Below are 8 crystals that contain carbon. Their density of states near the Fermi level and mean nearest-neighbour distance were calculated using r2SCAN as implemented in the unnamed code. The mean atomic mass column is derived from the formula and is not a result of the runs.

| crystal | structure | mean atomic mass (u) | DOS within 0.2 eV of the Fermi level (states/eV per atom) | mean nearest-neighbour distance (Å) |
|---|---|---|---|---|
| Si7C | Amm2 | 26.1 | 0.058 | 2.144 |
| Ge2C3 | R-3m | 36.3 | 0.176 | 1.788 |
| TiTaSiC3 | Imm2 | 48.8 | 0.245 | 2.076 |
| Zr4CN3 | P4/mmm | 52.4 | 0.309 | 2.292 |
| HfMoCN | P3m1 | 75.1 | 0.361 | 2.212 |
| RuW2MoC4 | Pmm2 | 76.6 | 0.365 | 2.173 |
| NbSiSnC | P3m1 | 62.9 | 0.683 | 2.195 |
| HfNbMoC | P-6m2 | 94.8 | 0.739 | 2.380 |

At the top end, HfNbMoC reaches a density of states near the Fermi level of 0.739 states/eV per atom, and at the bottom end Si7C has 0.058 states/eV per atom. The density of states near the Fermi level generally follows the mean atomic mass: where one is higher, the other is usually higher. Not every pair fits. HfMoCN has a mean atomic mass of 75.1 u and NbSiSnC one of 62.9 u, yet the density of states near the Fermi level of HfMoCN (0.361 states/eV per atom) is lower than that of NbSiSnC (0.683 states/eV per atom).